Listed below are 18 point defects in crystals that contain sulfur with their maximum atomic spin moment and change in volume per atom. All values were computed with PBE using the unnamed plane-wave code.

| crystal | crystal structure | defect | max. spin moment of an atom (μB) | change in volume (%) |
|---|---|---|---|---|
| CsFeS2 | Immm | N-doped, cell of 32 atoms | 2.74 | -2.301 |
| MgS | rock salt | 3.7% As | 0.31 | 0.830 |
| Ni3SO6 | R3 | N-doped, cell of 40 atoms | 1.58 | -0.327 |
| ZrTiS4 | Pmmn | Fe-doped, cell of 24 atoms | 2.80 | -0.917 |
| VS2O8 | R3 | N-doped, cell of 33 atoms | 0.79 | 0.084 |
| Ga2TeS2 | I4_1md | Ge-doped, cell of 30 atoms | 0.16 | 0.622 |
| BaS2 | C2/c | 6.25% As | 0.21 | 1.010 |
| Ca2CdHgS4 | P3m1 | P-doped, cell of 32 atoms | 0.43 | 0.324 |
| V2In2S3O3 | C2 | 11.1% Cl | 1.43 | 1.723 |
| Hg3S2Cl2 | I2_13 | 12.5% Se | 0.47 | 0.799 |
| HfSn3S8 | R-3m | P-doped, cell of 48 atoms | 0.33 | 0.579 |
| KCrP2S7 | C2 | 14.3% As | 2.44 | 1.553 |
| CdS | I-4m2 | 6.25% Mn, +2% biaxial strain in the (001) plane | 4.10 | -1.006 |
| Rb2MnS2 | Ibam | Au-doped, cell of 30 atoms | 3.98 | 2.554 |
| ZnCr2S4 | spinel | Sb-doped, cell of 28 atoms | 2.72 | 1.952 |
| Ge2Se3S | C2 | 8.33% As | 0.33 | -1.335 |
| CoSO4 | Cmcm | N-doped, cell of 36 atoms | 2.56 | -0.393 |
| GaMo4S8 | F-43m | W-doped, cell of 26 atoms | 0.17 | -0.029 |

The largest change in volume per atom in the table belongs to Au-doped Rb2MnS2 (2.554 %), the smallest to N-doped CsFeS2 (-2.301 %). The data give no clear trend of change in volume per atom with maximum atomic spin moment. N-doped CsFeS2 and Sb-doped ZnCr2S4 are close in maximum atomic spin moment, at 2.74 μB and 2.72 μB, yet well apart in change in volume per atom, at -2.301 % and 1.952 %.